Films that contain tellurium and their band gap, ionisation energy and electron affinity

Each row is one of 17 films that contain tellurium, and the columns give its band gap, ionisation energy and electron affinity as calculated with HSE06@PBE using GPAW. Before these calculations, the structures had been relaxed with a different method, PBE.

```json
[
  {"crystal": "Ga2Te3(010)", "crystal structure": "Cc", "film": "6.4 Å", "band gap (eV)": 1.2, "ionisation energy (eV)": 5.4, "electron affinity (eV)": 4.21},
  {"crystal": "Cd3TeSeS(100)", "crystal structure": "Imm2", "film": "8.9 Å", "band gap (eV)": 1.8, "ionisation energy (eV)": 5.9, "electron affinity (eV)": 4.10},
  {"crystal": "Pb3Te2Se(10-10)", "crystal structure": "P-3m1", "film": "11.8 Å", "band gap (eV)": 0.9, "ionisation energy (eV)": 4.9, "electron affinity (eV)": 3.98},
  {"crystal": "Al2TeC(11-20)", "crystal structure": "R3m", "film": "5.5 Å", "band gap (eV)": 0.9, "ionisation energy (eV)": 4.8, "electron affinity (eV)": 3.92},
  {"crystal": "Ge5Te4S(010)", "crystal structure": "Cm", "film": "4.2 Å", "band gap (eV)": 1.2, "ionisation energy (eV)": 5.0, "electron affinity (eV)": 3.76},
  {"crystal": "LiInTe2(110)", "crystal structure": "I-42d", "film": "13.8 Å", "band gap (eV)": 2.3, "ionisation energy (eV)": 6.1, "electron affinity (eV)": 3.76},
  {"crystal": "ZnCd3Te2Se2(010)", "crystal structure": "Cm", "film": "6.6 Å", "band gap (eV)": 2.2, "ionisation energy (eV)": 5.9, "electron affinity (eV)": 3.76},
  {"crystal": "BeCdHgTe3(11-20)", "crystal structure": "P3m1", "film": "6.7 Å", "band gap (eV)": 2.0, "ionisation energy (eV)": 5.7, "electron affinity (eV)": 3.69},
  {"crystal": "PbTe(110)", "crystal structure": "rock salt", "film": "9.3 Å", "band gap (eV)": 1.4, "ionisation energy (eV)": 5.1, "electron affinity (eV)": 3.68},
  {"crystal": "CdTe(110)", "crystal structure": "zinc blende", "film": "7.0 Å", "band gap (eV)": 2.1, "ionisation energy (eV)": 5.7, "electron affinity (eV)": 3.61},
  {"crystal": "ZnCd2Te3(11-20)", "crystal structure": "P3m1", "film": "6.8 Å", "band gap (eV)": 2.2, "ionisation energy (eV)": 5.8, "electron affinity (eV)": 3.55},
  {"crystal": "MgZnCdTe3(11-20)", "crystal structure": "P3m1", "film": "9.1 Å", "band gap (eV)": 2.5, "ionisation energy (eV)": 5.9, "electron affinity (eV)": 3.45},
  {"crystal": "Cd4Te3Se(010)", "crystal structure": "Cm", "film": "4.6 Å", "band gap (eV)": 2.8, "ionisation energy (eV)": 6.1, "electron affinity (eV)": 3.29},
  {"crystal": "Zn2TeSe(11-20)", "crystal structure": "R3m", "film": "4.2 Å", "band gap (eV)": 3.2, "ionisation energy (eV)": 6.2, "electron affinity (eV)": 3.02},
  {"crystal": "SrTe2(001)", "crystal structure": "Pa-3", "film": "4.0 Å", "band gap (eV)": 2.2, "ionisation energy (eV)": 5.0, "electron affinity (eV)": 2.82},
  {"crystal": "Li2Te(110)", "crystal structure": "antifluorite", "film": "11.5 Å", "band gap (eV)": 3.3, "ionisation energy (eV)": 5.6, "electron affinity (eV)": 2.25},
  {"crystal": "Li6TeO6(10-11)", "crystal structure": "R-3", "film": "15.0 Å", "band gap (eV)": 4.4, "ionisation energy (eV)": 6.3, "electron affinity (eV)": 1.91}
]
```

The largest electron affinity in the table belongs to Ga2Te3(010) (4.21 eV), the smallest to Li6TeO6(10-11) (1.91 eV). Crystals with a larger band gap mostly have a smaller electron affinity. An exception is LiInTe2(110): its band gap is larger than that of CdTe(110) (2.3 eV against 2.1 eV), yet its electron affinity is larger (3.76 eV against 3.61 eV). The same happens with ZnCd3Te2Se2(010) and PbTe(110): the band gap of ZnCd3Te2Se2(010) is larger (2.2 eV against 1.4 eV), but its electron affinity of 3.76 eV is larger than the 3.68 eV of PbTe(110). The 3 crystals that contain lithium have a mean electron affinity of 2.64 eV, the others one of 3.63 eV.